Crystals that contain cadmium: band gaps

Calculations with PBEsol in Elk supply the band gaps of 16 crystals that contain cadmium, which the following table sets side by side. Before these calculations, PBE relaxes the crystal structures. One column, the mean atomic mass, stands apart: the formula determines it, not the calculations.

\begin{tabular}{lrrr}
\hline
crystal & structure & mean atomic mass (u) & band gap (eV) \\
\hline
Mg2ZnCdAgAu & P-6m2 & 88.54 & 0.000 \\
CdO & rock salt & 64.20 & 0.000 \\
Mg2Cd2AgAu & P-6m2 & 96.38 & 0.000 \\
In2Cd & antifluorite & 114.02 & 0.000 \\
CdTe & NiAs type & 120.00 & 0.000 \\
HgCdSe2 & P-4m2 & 117.74 & 0.000 \\
Cd2TeSe & P-4m2 & 107.85 & 0.283 \\
Cd5Te3Se2 & I-4m2 & 110.28 & 0.316 \\
ZnCdSe2 & R3m & 83.93 & 0.481 \\
CdS & zinc blende & 72.23 & 0.893 \\
CdS & wurtzite & 72.23 & 0.972 \\
CdZnS2 & R3m & 60.48 & 1.132 \\
Li2CdSiTe4 & I-4 & 83.10 & 1.612 \\
Mg3CdTe4 & P-43m & 86.97 & 1.664 \\
Mg3CdSe4 & P-43m & 62.65 & 1.801 \\
Li2CdSiSe4 & I-4 & 58.78 & 2.198 \\
\hline
\end{tabular}

Sort the crystals by band gap, and their mean atomic masses mostly run the other way. Compare Mg3CdTe4 with CdO. The band gap is larger for Mg3CdTe4, 1.664 eV against 0.000 eV, and still the mean atomic mass of Mg3CdTe4 is higher: 86.97 u against 64.20 u. Cd5Te3Se2 and Mg2ZnCdAgAu break the pattern too. Cd5Te3Se2 has the larger band gap, 0.316 eV against 0.000 eV, yet its mean atomic mass of 110.28 u is higher than the 88.54 u of Mg2ZnCdAgAu.